Crystals that contain selenium compared by net spin moments per atom

Listed are 8 crystals that contain selenium together with their net spin moments per atom. The values were calculated in Quantum ESPRESSO 7.5 with LDA. The structural parameters on which these values rest were obtained in an earlier relaxation with PBEsol. The mean atomic mass is included for reference. It is derived from the composition, not calculated.

```json
[
  {"crystal": "Ca3MnReSe7", "structure": "I4mm", "net moment per atom (μB)": 0.33, "mean atomic mass (u)": 76.18},
  {"crystal": "TiNb2VSe8", "structure": "Cm", "net moment per atom (μB)": 0.09, "mean atomic mass (u)": 76.37},
  {"crystal": "ZnCoSe2", "structure": "Cm", "net moment per atom (μB)": 0.00, "mean atomic mass (u)": 70.56},
  {"crystal": "NbCr2AlSe6", "structure": "R3", "net moment per atom (μB)": 0.42, "mean atomic mass (u)": 69.77},
  {"crystal": "MnSe2", "structure": "Pnma", "net moment per atom (μB)": 0.00, "mean atomic mass (u)": 70.96},
  {"crystal": "Fe2SbSe", "structure": "P-6m2", "net moment per atom (μB)": 0.61, "mean atomic mass (u)": 78.11},
  {"crystal": "VSe2", "structure": "rutile", "net moment per atom (μB)": 0.00, "mean atomic mass (u)": 69.63},
  {"crystal": "TaCr2AlSe6", "structure": "R3", "net moment per atom (μB)": 0.43, "mean atomic mass (u)": 78.58}
]
```

The net spin moment per atom and the mean atomic mass tend to increase together: where the net spin moment per atom is larger, the mean atomic mass is mostly higher too. The tendency does not hold for NbCr2AlSe6 and TiNb2VSe8. With a net spin moment per atom of 0.42 μB, NbCr2AlSe6 exceeds TiNb2VSe8 (0.09 μB) in this respect, but its mean atomic mass of 69.77 u is lower than that of TiNb2VSe8, which is 76.37 u.